I ran PBE calculations in FLEUR for 8 crystals of two elements, and the table gives the resulting c-axis product of resistivity and mean free path and Drude plasma energy. The structures were not relaxed in these runs, as that had already been done with PBEsol. I took the mean atomic mass directly from the formula, as it did not come out of the calculations.

| crystal | c-axis product of resistivity and mean free path (×10⁻¹⁶ Ω m²) | mean atomic mass (u) | Drude plasma energy (eV) |
|---|---|---|---|
| AuPd (P4/mmm) | 12.030 | 151.69 | 6.576 |
| AgPd (P4/mmm) | 11.774 | 107.15 | 6.920 |
| RuMo (WC type) | 7.243 | 98.51 | 7.348 |
| NiTc (P4/mmm) | 4.767 | 77.85 | 7.361 |
| AlCu (P4/mmm) | 6.615 | 45.26 | 7.992 |
| AlAg (R-3m) | 11.886 | 67.43 | 8.105 |
| IrRu (WC type) | 4.715 | 146.64 | 8.185 |
| RhRu (R-3m) | 4.741 | 101.99 | 9.342 |

The lowest Drude plasma energy belonged to AuPd (6.576 eV) and the highest Drude plasma energy to RhRu (9.342 eV). Crystals with a higher Drude plasma energy mostly had a smaller c-axis product of resistivity and mean free path. One exception was AlAg: its Drude plasma energy was higher than that of RuMo (8.105 eV against 7.348 eV), yet its c-axis product of resistivity and mean free path was larger (11.886 ×10⁻¹⁶ Ω m² against 7.243 ×10⁻¹⁶ Ω m²). AlAg and IrRu had nearly the same Drude plasma energy (8.105 eV and 8.185 eV) but clearly different c-axis product of resistivity and mean free path: 11.886 ×10⁻¹⁶ Ω m² against 4.715 ×10⁻¹⁶ Ω m².